# A survey of density of states near the Fermi level and mean nearest-neighbour distance in crystals that contain palladium

The table below lists the calculated density of states near the Fermi level and mean nearest-neighbour distance of 10 crystals that contain palladium, obtained with r2SCAN in GPAW.

| crystal | structure | DOS within 0.2 eV of the Fermi level (states/eV per atom) | mean nearest-neighbour distance (Å) |
|---|---|---|---|
| Li2PdI6 | I4/mmm | 0.0 | 2.9694 |
| BaPd2As2 | I4/mmm | 0.4 | 2.7584 |
| Ni2Pd2Si3Ge | Pm | 0.3 | 2.3616 |
| Pd4Se | P-42_1c | 0.5 | 2.4767 |
| PdF3 | R-3c | 0.6 | 2.0174 |
| PdSb | P6_3/mmc | 0.6 | 2.6438 |
| Pd3PtSi2Ge2 | Pm | 0.2 | 2.4509 |
| PdPtAsI | P3m1 | 0.6 | 2.6812 |
| CoPdSi2 | P2_1 | 0.4 | 2.3860 |
| MnGaPd2 | Heusler | 0.4 | 2.6722 |

Among these crystals, Li2PdI6 has the largest mean nearest-neighbour distance at 2.9694 Å, while PdF3 has the smallest at 2.0174 Å. No obvious connection between the density of states near the Fermi level and the mean nearest-neighbour distance emerges from these values.